Here the calculated lattice parameter b, formation energy and lattice parameter a are shown for 7 crystals of space group I2_12_12_1. The values come from PET-OMAD-S calculations carried out in UPET.

\begin{tabular}{lrrr}
\hline
crystal & b (Å) & formation energy (eV/atom) & a (Å) \\
\hline
ZnSiSbAs & 5.82 & -0.03 & 5.7893 \\
ZnPbAsP & 5.82 & 0.05 & 5.7659 \\
ZnSnAsP & 5.74 & -0.16 & 5.7020 \\
ZnGeAsP & 5.56 & -0.16 & 5.5110 \\
ZnSiAsP & 5.49 & -0.24 & 5.4464 \\
GaCuSeS & 5.43 & -0.53 & 5.4074 \\
CdAsP & 7.53 & -0.05 & 4.5423 \\
\hline
\end{tabular}

The two ends of the formation energy column are ZnPbAsP, whose value of 0.05 eV/atom is the highest, and GaCuSeS, whose value of -0.53 eV/atom is the lowest. The lattice parameter b mostly follows the formation energy, so that a higher formation energy tends to come with a larger lattice parameter b. One exception is ZnPbAsP compared with CdAsP: its formation energy is higher, 0.05 eV/atom against -0.05 eV/atom, but its lattice parameter b of 5.82 Å is smaller than the 7.53 Å of CdAsP.